**Mean nearest-neighbour distance and surface energy of films with (001) faces**

The table holds calculated mean nearest-neighbour distance and surface energy for 7 films with (001) faces. The method was PET-MAD-S 1.6, and the program was UPET.

| crystal | crystal structure | film | mean nearest-neighbour distance (Å) | surface energy (J/m²) |
|---|---|---|---|---|
| NaCl(001) | rock salt | 8.4 Å | 2.771 | 0.201 |
| TiO2(001) | Pnma | 18.1 Å | 1.824 | 0.842 |
| MgF2(001) | rutile | 6.0 Å | 1.893 | 1.100 |
| ZrTiSi4(001) | P2/c | 6.4 Å | 2.439 | 1.961 |
| MoGe2(001) | Pnma | 4.3 Å | 2.521 | 2.325 |
| Mo(001) | bcc | 9.4 Å | 2.632 | 3.359 |
| Mn(001) | fcc | 13.8 Å | 2.442 | 3.819 |

The surface energy and the mean nearest-neighbour distance show no clear relation in this table. Of all the crystals, Mn(001) has the highest surface energy. It is 3.819 J/m². At the other end stands NaCl(001), with 0.201 J/m².